The table below lists the density of states near the Fermi level, net spin moment per atom and Fermi velocity of 15 crystals of space group P4mm, calculated with PBEsol in GPAW 26.7.0. The mean atomic mass in the table is not a result of the calculations but follows directly from the formula.

\begin{tabular}{lrrrr}
\hline
crystal & DOS within 0.2 eV of the Fermi level (states/eV per atom) & net moment per atom (μB) & mean Fermi velocity (×10⁵ m/s) & mean atomic mass (u) \\
\hline
ZnCrFeHg & 0.82 & 1.389 & 2.027 & 93.5 \\
MnFe2Co & 0.76 & 1.950 & 2.264 & 56.4 \\
CrFeNiCu & 1.01 & 0.631 & 2.503 & 57.5 \\
CrFeNi2 & 1.07 & 0.616 & 2.794 & 56.3 \\
InFeCuMo & 0.80 & 0.531 & 2.940 & 82.5 \\
MnCoPdPt & 0.90 & 1.597 & 3.092 & 103.8 \\
InCoCu2 & 0.73 & 0.161 & 3.272 & 75.2 \\
CoNiCu2 & 0.72 & 0.511 & 3.295 & 61.2 \\
ZnFeCuMo & 0.61 & 0.596 & 3.473 & 70.2 \\
MnAlCoNi & 0.51 & 1.133 & 3.507 & 49.9 \\
CoCu2Pt & 0.67 & 0.467 & 3.610 & 95.3 \\
GaCoCu2 & 0.53 & 0.064 & 3.728 & 63.9 \\
CdCoIrSi & 0.52 & 0.048 & 3.955 & 97.9 \\
Al2CoCu & 0.42 & 0.154 & 4.568 & 44.1 \\
AlGaCoPd & 0.46 & 0.118 & 5.234 & 65.5 \\
\hline
\end{tabular}

A higher Fermi velocity mostly goes together with a smaller net spin moment per atom in this table. An exception is found for MnAlCoNi and InFeCuMo: MnAlCoNi has the higher Fermi velocity of the two (3.507 ×10⁵ m/s against 2.940 ×10⁵ m/s), yet its net spin moment per atom is larger (1.133 μB against 0.531 μB). A further exception is found for MnCoPdPt and CrFeNiCu: MnCoPdPt has the higher Fermi velocity of the two (3.092 ×10⁵ m/s against 2.503 ×10⁵ m/s), yet its net spin moment per atom is larger (1.597 μB against 0.631 μB). A mean net spin moment per atom of 1.560 μB is obtained for the 3 crystals that contain manganese, compared with 0.441 μB for the others. In terms of net spin moment per atom, MnFe2Co comes out on top with 1.950 μB, and CdCoIrSi at the bottom with 0.048 μB.